Table of density of states near the Fermi level, Fermi velocity and lattice parameter a: crystals with the bcc structure

The table below lists the density of states near the Fermi level, Fermi velocity and lattice parameter a of 6 crystals with the bcc structure, all calculated with AM05 in SIESTA.

| crystal | DOS within 0.2 eV of the Fermi level (states/eV per atom) | mean Fermi velocity (×10⁵ m/s) | a (Å) |
|---|---|---|---|
| Au | 0.28 | 14.324 | 3.2505 |
| Pd | 1.26 | 4.798 | 3.0768 |
| Fe | 0.93 | 4.137 | 2.7817 |
| Mg | 0.41 | 11.627 | 3.5530 |
| Ti | 2.20 | 3.100 | 3.2208 |
| Ag | 0.28 | 13.903 | 3.2403 |

On the whole, crystals with a higher Fermi velocity have a lower density of states near the Fermi level. The tendency is not without exceptions. Compare Pd and Fe. Although Pd has the higher Fermi velocity (4.798 ×10⁵ m/s, with 4.137 ×10⁵ m/s for Fe), its density of states near the Fermi level is higher, at 1.26 states/eV per atom against 0.93 states/eV per atom.